**Computed density and volume per atom for crystals of space group I4/mmm that contain hydrogen**

This table collects PBE results for the density and volume per atom of 13 crystals of space group I4/mmm that contain hydrogen. I performed the calculations with VASP 6.6.1. Unlike the other columns, the mean atomic mass requires no calculation and is derived from the formula alone.

| crystal | mean atomic mass (u) | density (g/cm³) | volume per atom (Å³) |
|---|---|---|---|
| HfH2F2 | 43.70 | 6.4 | 11.39 |
| GaH | 35.37 | 5.0 | 11.81 |
| In2SiH2 | 51.95 | 5.1 | 16.89 |
| Zr2H3 | 37.09 | 4.6 | 13.38 |
| HCl | 18.23 | 1.3 | 23.84 |
| Sn3H | 89.28 | 6.4 | 23.07 |
| Pt2H | 130.39 | 18.4 | 11.79 |
| TlH2 | 68.80 | 6.6 | 17.29 |
| AlH4 | 6.20 | 1.2 | 8.66 |
| In3B2H3 | 46.14 | 5.5 | 13.90 |
| Li3H2 | 4.57 | 0.8 | 9.87 |
| HfH2 | 60.17 | 11.4 | 8.74 |
| HfH6 | 26.36 | 5.0 | 8.72 |

In general, the mean atomic mass is higher where the density is higher, although the trend is not strict. Compare HfH2F2 and In2SiH2. The density of HfH2F2 is higher (6.4 g/cm³ against 5.1 g/cm³), but its mean atomic mass is lower (43.70 u against 51.95 u), contrary to the tendency.

I find In2SiH2 less dense than HfH2F2 despite its heavier atoms. The reason is the volume per atom, 16.89 Å³ for In2SiH2 against 11.39 Å³ for HfH2F2, since density is the mean atomic mass divided by that volume. Of all entries, Pt2H has the highest density (18.4 g/cm³) and Li3H2 the lowest (0.8 g/cm³).